# Crystals of two elements compared by minimum direct gaps

Given: the minimum direct gaps of 10 crystals of two elements, as calculated with HSE06 in Quantum ESPRESSO 7.5. Before these calculations, the crystal structures were relaxed with r2SCAN. Unlike the other columns, the mean atomic mass comes from the formula, not from the calculations.

| crystal | structure | minimum direct gap (eV) | mean atomic mass (u) |
|---|---|---|---|
| CdO | P4_2/mnm | 0.9 | 64.2 |
| Sr3P4 | Fdd2 | 1.7 | 55.3 |
| RbAu | CsCl type | 2.0 | 141.2 |
| BaS | rock salt | 3.2 | 84.7 |
| TiO2 | Pbca | 3.8 | 26.6 |
| SrS | rock salt | 4.0 | 59.8 |
| P3N5 | Imm2 | 4.9 | 20.4 |
| SiO2 | P6_222 | 7.7 | 20.0 |
| CaF2 | fluorite | 9.6 | 26.0 |
| CaF2 | Pnma | 9.9 | 26.0 |

Where the mean atomic mass is higher, the minimum direct gap tends to be smaller. RbAu breaks this tendency: its mean atomic mass is higher than that of CdO (141.2 u against 64.2 u), yet its minimum direct gap is larger (2.0 eV against 0.9 eV). At 9.9 eV, the minimum direct gap of CaF2 (Pnma) is the largest. At 0.9 eV, that of CdO is the smallest.